Results for crystals of space group P-6m2: elastic constant C12 and density of states near the Fermi level

The table lists elastic constant C12 and density of states near the Fermi level for 18 crystals of space group P-6m2. We compute all values with PBEsol in VASP.

```
crystal   C12 (GPa)  DOS within 0.2 eV of the Fermi level (states/eV per atom)
Fe2SbTe        73.4                                                      0.776
ScV2BrN2       60.8                                                      0.693
W2SiB         257.5                                                      0.583
AgAu2Sn       102.3                                                      0.509
Ni3Ge2        166.8                                                      0.469
VWN2          188.7                                                      0.468
Mo2AsP        125.3                                                      0.427
NbAlMoC        86.4                                                      0.421
TiTaSi2       144.9                                                      0.415
Au3Pd         172.7                                                      0.414
TiNb2N3       193.7                                                      0.397
Al2NiCu        91.6                                                      0.382
NbMo3N4       202.4                                                      0.338
InCu2Sn        86.5                                                      0.334
KTiPBr2        53.2                                                      0.263
WMo2C3        235.7                                                      0.192
BaAgAs         44.5                                                      0.116
MgSnSe2        57.6                                                      0.051
```

The elastic constant C12 is highest for W2SiB (257.5 GPa) and lowest for BaAgAs (44.5 GPa). The elastic constant C12 and the density of states near the Fermi level vary here without any clear connection. Mean elastic constant C12: 227.3 GPa for the 3 crystals that contain tungsten, 110.8 GPa for all others.